# Calculated volume per atom, formation energy and density of crystals that contain hafnium

Listed below are the volume per atom, formation energy and density of 10 crystals that contain hafnium, each of them calculated at the PET-MAD-S 1.6 level with UPET.

| crystal | volume per atom (Å³) | formation energy (eV/atom) | density (g/cm³) |
|---|---|---|---|
| HfTi3P3C (R3m) | 14.6 | -1.134 | 6.07 |
| HfTiSi2 (Pmn2_1) | 15.9 | -0.821 | 7.39 |
| ZrHfVN3 (P-3m1) | 10.8 | -1.679 | 9.26 |
| HfNb3N4 (P-6m2) | 10.9 | -1.490 | 9.79 |
| HfC (R3m) | 15.8 | -0.527 | 10.00 |
| HfNbCN (R3m) | 11.6 | -1.287 | 10.68 |
| Hf3TaNb2C6 (P-3m1) | 11.7 | -0.937 | 11.48 |
| Hf3AlN (Cmcm) | 16.6 | -1.042 | 11.53 |
| Hf2TaC3 (Immm) | 11.9 | -1.025 | 13.29 |
| HfTaN2 (P-6m2) | 11.0 | -1.621 | 14.66 |

Looking across the table, the formation energy is mostly higher where the volume per atom is larger, even if this does not hold for every pair of crystals. HfTi3P3C runs against this tendency: its volume per atom of 14.6 Å³ is larger than that of Hf3TaNb2C6 (11.7 Å³), yet its formation energy, -1.134 eV/atom, is lower than the -0.937 eV/atom found for Hf3TaNb2C6.

For the 5 crystals that contain nitrogen, the formation energy averages -1.424 eV/atom, whereas for the remaining crystals it averages -0.889 eV/atom. Within this set, HfC has the highest formation energy, at -0.527 eV/atom, whereas ZrHfVN3 has the lowest formation energy, at -1.679 eV/atom.